## The maximum atomic spin moments of crystals of space group P4/mmm

Using GPAW and RPBE, I worked out the maximum atomic spin moments of 10 crystals of space group P4/mmm. The results are gathered in the table. The atomic positions and cells had been relaxed with PBE before I ran these calculations. No calculation lies behind the mean atomic mass. The formula fixes it.

```
crystal    mean atomic mass (u)  max. spin moment of an atom (μB)
Fe4Co3Ni                   57.4                              2.80
Fe2PtRu                   102.0                              2.96
MnZn3                      62.8                              2.92
FePt                      125.5                              2.95
MnCdO2                     49.8                              4.40
Fe2NiRu                    67.9                              2.77
FeNi                       57.3                              2.66
FeNiPt2                   126.2                              3.17
MnHg3                     164.2                              3.94
Ba2TaFeO6                  60.7                              3.56
```

In this table I find no clear connection between the mean atomic mass and the maximum atomic spin moment. The 7 crystals that contain iron have a mean maximum atomic spin moment of 2.98 μB, the others one of 3.75 μB. If I sort the table by maximum atomic spin moment, MnCdO2 comes out on top at 4.40 μB and FeNi at the bottom at 2.66 μB.